## Results for crystals of three elements: band gap, elastic constant C11, elastic constant C44 and elastic constant C13

We calculated the band gap, elastic constant C11, elastic constant C44 and elastic constant C13 of 7 crystals of three elements with PBEsol, using VASP. The results are collected in the table.

| crystal | band gap (eV) | C11 (GPa) | C44 (GPa) | C13 (GPa) |
|---|---|---|---|---|
| V2CrFe (P4/mmm) | 0.000 | 457 | 66 | 133 |
| Zr2HfC (P6_3/mmc) | 0.000 | 270 | 60 | 68 |
| Ga2InCu (P4/mmm) | 0.000 | 91 | 1 | 63 |
| Li7AgO4 (R-3m) | 2.260 | 85 | 6 | 35 |
| Ba4Bi2O (I4/mmm) | 0.448 | 74 | 16 | 20 |
| Ag3IBr2 (I4/mmm) | 0.412 | 64 | 8 | 37 |
| Rb4HCl3 (P4/mmm) | 3.101 | 26 | 5 | 5 |

As a rule, the elastic constant C13 is lower where the band gap is larger, though the rule is not strict. One exception is Li7AgO4. Its band gap is larger than that of Ba4Bi2O (2.260 eV against 0.448 eV), and still its elastic constant C13, at 35 GPa, is higher than that of Ba4Bi2O, at 20 GPa.